A table of volume per atom and density for crystals of space group P4/mmm

Calculations with PET-OMat-S in UPET supply the volume per atom and density of 8 crystals of space group P4/mmm, which the following table sets side by side. One column, the mean atomic mass, stands apart: the formula determines it, not the calculations. Calculations like these say nothing about whether each crystal can be made, and some of the crystals are purely theoretical.

| crystal | volume per atom (Å³) | mean atomic mass (u) | density (g/cm³) |
|---|---|---|---|
| NbPb2BiO6 | 15.751 | 81 | 8.563 |
| LuGa5Co | 17.032 | 83 | 8.113 |
| GdYN2 | 15.122 | 69 | 7.527 |
| CoRuSi4 | 14.071 | 45 | 5.356 |
| Al5AgWMo | 15.609 | 65 | 6.949 |
| CrMoC2 | 9.686 | 43 | 7.371 |
| La3Al2RuO9 | 11.575 | 48 | 6.845 |
| BaSc2SnO6 | 14.226 | 44 | 5.159 |

Crystals with a larger volume per atom mostly have a higher mean atomic mass as well. With a volume per atom of 14.226 Å³, BaSc2SnO6 outranks La3Al2RuO9 at 11.575 Å³. Its mean atomic mass, however, comes out lower: 44 u for BaSc2SnO6 against 48 u for La3Al2RuO9.